Each row is one of 18 crystals that contain niobium. The columns give maximum atomic spin moment and degree of spin polarisation near the Fermi level. Every value was calculated with LDA, using SIESTA. All crystal structures come from an earlier relaxation with PBEsol.

\begin{tabular}{lrrr}
\hline
crystal & structure & max. spin moment of an atom (μB) & degree of spin polarisation (\%) \\
\hline
NbMnSi2 & Pmn2\_1 & 1.2 & 0 \\
TiNbCrN3 & P3m1 & 2.1 & 1 \\
Nb4Co4NiRu & P4/mmm & 0.6 & 1 \\
NbCrN2 & R-3m & 1.9 & 1 \\
TaNb2CrN4 & R-3m & 2.0 & 7 \\
Nb2Cr2C3 & I4/mmm & 0.2 & 9 \\
NbVSe4 & Cmmm & 0.3 & 11 \\
TiNbCu4 & F-43m & 0.9 & 13 \\
TaNbCrN3 & P3m1 & 2.1 & 17 \\
NbCrS4 & Cmmm & 2.1 & 17 \\
Nb4VN5 & I4/m & 1.1 & 28 \\
NbMn & Cmmm & 0.5 & 29 \\
Ba2NbFeO6 & P4/mmm & 3.2 & 39 \\
NbFePb2O6 & P4/mmm & 2.8 & 48 \\
NbFeCoSi & F-43m & 1.0 & 64 \\
NbFeCo3Cu3 & P-4m2 & 2.8 & 65 \\
TiNb2O6 & P-3m1 & 0.6 & 66 \\
TiNbO4 & P4/mmm & 0.4 & 70 \\
\hline
\end{tabular}

The degree of spin polarisation near the Fermi level and the maximum atomic spin moment show no clear relation in this table. Mean degree of spin polarisation near the Fermi level: 56 % for the 4 crystals that contain oxygen, 19 % for all others.